Here we look at 7 sheets that contain antimony. For each one, the interlayer binding energy and minimum direct gap were computed with rev-vdW-DF2, using VASP, and the results are collected in the table.

| crystal | form | binding energy of the two layers (J/m²) | minimum direct gap (eV) |
|---|---|---|---|
| PbSb2Te4 | parallel, Te over Te | 0.183 | 0.7 |
| SnBiSbS4 | turned 180°, S over a deeper S | 0.296 | 0.6 |
| Ge2Sb2S5 | parallel, S over a deeper S | 0.304 | 0.5 |
| Ge2BiSbSe5 | turned 180°, Se over a deeper Se | 0.315 | 0.4 |
| BiSbSe3 | turned 180°, Se over Sb | 0.319 | 0.5 |
| SnBiSbTe4 | parallel, Te over a deeper Te | 0.346 | 0.4 |
| SnSb2Te4 | parallel, Te over a deeper Te | 0.357 | 0.3 |

Sort the rows by interlayer binding energy and the minimum direct gap mostly drops as you go, so a higher interlayer binding energy usually means a smaller minimum direct gap. The trend breaks for BiSbSe3 and Ge2BiSbSe5: BiSbSe3 has a higher interlayer binding energy (0.319 J/m², against 0.315 J/m² for Ge2BiSbSe5), but the minimum direct gap of BiSbSe3 is larger, at 0.5 eV against 0.4 eV. A mean interlayer binding energy of 0.333 J/m² for the 3 crystals that contain tin stands against 0.280 J/m² for all the others. The highest interlayer binding energy belongs to SnSb2Te4 (0.357 J/m²), the lowest to PbSb2Te4 (0.183 J/m²).